Computed maximum gap near the Fermi level and distance to the site's neighbours of fluorine-doped crystals

The table below lists the maximum gap near the Fermi level and distance to the site's neighbours of 21 fluorine-doped crystals, calculated with PBE in VASP 6.6.1.

```
crystal,crystal structure,defect,max. gap near the Fermi level (eV),mean distance to neighbours (Å)
WO3,ReO3 type,"F-doped, cell of 32 atoms",0.534,2.02
Mn3Cd2O8,P6_3mc,"F-doped, cell of 26 atoms",0.614,2.14
MgZn5O6,P3m1,"F-doped, cell of 36 atoms",0.807,2.23
MgZn3O4,P3m1,"F-doped, cell of 32 atoms",0.897,2.19
MgZnO2,R-3m,"F-doped, cell of 32 atoms",1.649,2.28
ZnGa2O4,spinel,"F-doped, cell of 28 atoms",1.930,2.22
HfSnO4,Cmmm,"F-doped, cell of 24 atoms",1.941,2.27
KLaTi2O6,Amm2,"F-doped, cell of 30 atoms",2.123,2.08
ZrTi3O8,P2/m,"F-doped, cell of 24 atoms",2.178,2.20
Ta2O5,Cmmm,"F-doped, cell of 28 atoms",2.224,2.04
TiO2,I4_1/amd,"F-doped, cell of 30 atoms",2.235,2.14
PbTiO3,Cmm2,"F-doped, +1% biaxial strain in the (110) plane, cell of 30 atoms",2.252,2.12
HfTiO4,I-4m2,"F-doped, cell of 30 atoms",2.720,2.22
Mg4ZnO5,C2/m,"F-doped, cell of 30 atoms",2.811,2.27
ZnBe3O4,Amm2,"F-doped, cell of 32 atoms",2.854,2.09
Sr2HfTiO6,I4/m,"F-doped, cell of 30 atoms",2.900,2.20
SiO2,P3_121,"F-doped, cell of 27 atoms",3.088,2.10
La2O3,P-3m1,"F-doped, +1% biaxial strain in the (0001) plane, cell of 30 atoms",3.472,2.85
SiGeO4,C2,"F-doped, cell of 36 atoms",3.827,1.79
MgO,rock salt,"F-doped, cell of 54 atoms",4.146,2.24
ZrHfO4,P-4m2,"F-doped, cell of 24 atoms",4.232,2.16
```

The data showed no consistent trend between the maximum gap near the Fermi level and the distance to the site's neighbours. The distance to the site's neighbours ranged from 1.79 Å for F-doped SiGeO4 to 2.85 Å for F-doped La2O3.